Calculated density, density of states near the Fermi level, volume per atom and formation energy of crystals of space group I4/mcm

The table below gives the density, density of states near the Fermi level, volume per atom and formation energy of 9 crystals of space group I4/mcm. All values were calculated with LDA in GPAW 26.7.0.

| crystal | density (g/cm³) | DOS within 0.2 eV of the Fermi level (states/eV per atom) | volume per atom (Å³) | formation energy (eV/atom) |
|---|---|---|---|---|
| MnSi2 | 5.113 | 0.59 | 12.0 | -0.3332 |
| Na2Au | 5.787 | 0.29 | 23.2 | -0.2605 |
| InTlSe2 | 7.680 | 0.29 | 25.8 | -0.4696 |
| Cd2Au | 11.950 | 0.34 | 19.5 | -0.1190 |
| Hf2Si | 11.996 | 0.42 | 17.8 | -0.7916 |
| Hf2Ga | 12.655 | 0.90 | 18.7 | -0.4264 |
| Hf2Ge | 12.980 | 0.40 | 18.3 | -0.7260 |
| InAu2 | 14.193 | 0.27 | 19.8 | -0.1607 |
| Re2B | 18.988 | 0.42 | 11.2 | -0.1998 |

As a rule, the density of states near the Fermi level is lower where the volume per atom is larger, though the rule is not strict. The tendency does not hold for Hf2Ga and Re2B. With 18.7 Å³ against 11.2 Å³, Hf2Ga has the larger volume per atom, but with 0.90 states/eV per atom against 0.42 states/eV per atom, its density of states near the Fermi level is higher. No crystal in the table exceeds the volume per atom of InTlSe2, which is 25.8 Å³, and none falls below that of Re2B, which is 11.2 Å³.